## Computed maximum zone-centre phonon frequency without LO shift, density of states near the Fermi level, minimum optical phonon frequency and Fermi velocity for crystals that contain cobalt

All values in the table were calculated with PBEsol in VASP and give the maximum zone-centre phonon frequency without LO shift, density of states near the Fermi level, minimum optical phonon frequency and Fermi velocity of 8 crystals that contain cobalt.

```
crystal            max. phonon at Γ, no LO shift (cm⁻¹)  DOS within 0.2 eV of the Fermi level (states/eV per atom)  min. optical phonon at Γ (cm⁻¹)  mean Fermi velocity (×10⁵ m/s)
CoRu2Sn (Heusler)                                   229                                                        1.6                           180.21                            2.02
Ti3Co (P4/mmm)                                      272                                                        1.2                           152.78                            2.28
ScTaMnCo (P4mm)                                     289                                                        0.5                           109.23                            2.72
NbCo2Mo (P4mm)                                      244                                                        1.1                           152.55                            2.93
NbAlCoNi (Pmmm)                                     317                                                        0.8                           −51.36                            3.41
CoMo (Pmma)                                         264                                                        0.9                            95.27                            3.89
MnBe2Co (Heusler)                                   555                                                        0.4                           253.69                            4.55
CoIrRuW (Pmmm)                                      220                                                        0.5                            99.00                            4.69
```

The density of states near the Fermi level is highest for CoRu2Sn (1.6 states/eV per atom) and lowest for MnBe2Co (0.4 states/eV per atom). In general, the density of states near the Fermi level is lower for crystals whose Fermi velocity is higher. One exception is CoMo, whose Fermi velocity (3.89 ×10⁵ m/s) is higher than that of ScTaMnCo (2.72 ×10⁵ m/s) while its density of states near the Fermi level (0.9 states/eV per atom) is higher than that of ScTaMnCo (0.5 states/eV per atom).

Where a frequency is negative, it stands for an imaginary mode, and the structure is then not stable in this form.